### Crystals of space group Cm that contain arsenic: minimum direct gaps

We calculate the minimum direct gaps of 7 crystals of space group Cm that contain arsenic with PBE, using CP2K, and collect the results below. A prior r2SCAN relaxation fixes the structures used here. The formula alone sets the mean atomic mass, so this column is not a calculated result.

```
crystal       minimum direct gap (eV)  mean atomic mass (u)
Al4GaAs5                          1.7                 55.23
Al5In2As6P                        1.2                 60.36
Al3Ga4As7                         1.0                 63.16
GaAlAs2                           1.0                 61.64
Al2Ga2InAs5                       0.8                 68.28
Al3Ga3Sb2As4                      0.6                 69.44
Al3Ga3Sb4As2                      0.4                 77.25
```

The mean atomic mass and the minimum direct gap mostly move in opposite directions across the table. The minimum direct gap ranges from 0.4 eV for Al3Ga3Sb4As2 up to 1.7 eV for Al4GaAs5.

These calculations do not establish that every crystal here can be made. Some exist only on paper.